The table gives calculated values for 10 films that contain sulfur. It shows the surface energy and mean nearest-neighbour distance. We used PET-MAD-S 1.6 in UPET for all of them.

```
crystal	crystal structure	film	surface energy (J/m²)	mean nearest-neighbour distance (Å)
Sn2SeS(11-20)	R-3m	4.2 Å	0.119	2.66
CdZnS2(11-20)	P3m1	4.0 Å	0.355	2.30
AlCuS2(110)	I-42d	9.4 Å	0.600	2.23
MgCd2S3(100)	Pmn2_1	4.1 Å	0.446	2.41
Cd3Hg3TeSe2S3(10-10)	P31m	19.3 Å	0.240	2.57
Ti3SeS2(010)	Cm	8.2 Å	1.483	2.45
Cd2PbS3(100)	Imm2	8.4 Å	0.305	2.55
CdPbSeS(11-20)	R3m	4.2 Å	0.312	2.54
K2S3(100)	Cmc2_1	3.7 Å	0.332	2.45
Cd3Te2S(100)	I-4m2	4.5 Å	0.259	2.62
```

The highest surface energy belongs to Ti3SeS2(010), with 1.483 J/m². The lowest surface energy belongs to Sn2SeS(11-20), with 0.119 J/m². There is a trend in the table. Crystals with a larger mean nearest-neighbour distance tend to have a lower surface energy. Ti3SeS2(010) and CdZnS2(11-20) go against this trend. The mean nearest-neighbour distance of Ti3SeS2(010) is larger (2.45 Å against 2.30 Å). But its surface energy is higher (1.483 J/m² against 0.355 J/m²).